Results for films with (11-20) faces, surface energy and mean nearest-neighbour distance

For 11 films with (11-20) faces, I calculated surface energy and mean nearest-neighbour distance with PET-OMat-S in UPET 0.3.1, and the table collects them.

\begin{tabular}{lrrrr}
\hline
crystal & crystal structure & film & surface energy (J/m²) & mean nearest-neighbour distance (Å) \\
\hline
MgSiO3(11-20) & R3c & 9.8 Å & 1.0 & 1.75 \\
SiC(11-20) & NiAs type & 5.7 Å & 1.1 & 1.88 \\
Sc2TaNbN4(11-20) & P-6m2 & 7.7 Å & 2.6 & 2.11 \\
AlInS3(11-20) & R3c & 12.7 Å & 0.3 & 2.37 \\
Al3Ni2(11-20) & P-3m1 & 4.0 Å & 1.6 & 2.43 \\
ZnHg2SeS2(11-20) & P3m1 & 8.3 Å & 0.1 & 2.45 \\
Ti2Pt2SiGe(11-20) & R3m & 10.4 Å & 1.9 & 2.51 \\
NiPdBiSb(11-20) & P3m1 & 4.1 Å & 0.5 & 2.55 \\
Al3BiSbAs(11-20) & P3m1 & 8.6 Å & 0.4 & 2.59 \\
SrAlCdSi2(11-20) & P3m1 & 4.3 Å & 0.6 & 2.64 \\
PdPt(11-20) & R-3m & 9.8 Å & 1.8 & 2.70 \\
\hline
\end{tabular}

Surface energy and mean nearest-neighbour distance show no clear relation here. For ZnHg2SeS2(11-20) the surface energy is 0.1 J/m², the lowest in the set, whereas Sc2TaNbN4(11-20) reaches 2.6 J/m², the highest.